Status of the maximum shift of a host atom and defect formation energy calculations for point defects in crystals that contain silicon

So far I have finished 10 point defects in crystals that contain silicon. The table shows their maximum shift of a host atom and defect formation energy, all calculated with SevenNet-0 in SevenNet.

```
crystal     crystal structure                                             defect  max. shift of a host atom (Å)  defect formation energy (eV)
SiGe7Sn2                   Cm        Sn vacancy (next to 4 Ge), cell of 29 atoms                           0.52                          1.09
Si2Ge2SnC                P3m1                       Sn vacancy, cell of 23 atoms                           0.18                          2.42
CrSi2                  P6_222                       Cr vacancy, cell of 26 atoms                           0.08                          0.77
Si4Ge                     R3m         Si vacancy (site 5 of 8), cell of 29 atoms                           0.28                          2.34
Si5Sn3                   Pmm2  Si-on-Sn antisite (site 1 of 3), cell of 32 atoms                           0.19                         −0.01
BaLaAl2Si2             P6/mmm                       Si vacancy, cell of 35 atoms                           0.13                          0.17
TiSi3O8                  C2/m                   H interstitial, cell of 37 atoms                           0.21                          0.29
RuSi                    P2_13                Si-on-Ru antisite, cell of 32 atoms                           0.24                          0.12
SiO2                   Pna2_1                  Cu interstitial, cell of 25 atoms                           0.16                          3.28
Si3N4                  P6_3/m          N vacancy (site 1 of 2), cell of 27 atoms                           0.12                          3.42
```

I see no clear relation between defect formation energy and maximum shift of a host atom in this table. Of the crystals in the table, the Sn vacancy in SiGe7Sn2 has the largest maximum shift of a host atom (0.52 Å) and the Cr vacancy in CrSi2 the smallest maximum shift of a host atom (0.08 Å).

The defect energies are for atoms exchanged with the pure elements, and all defects are neutral.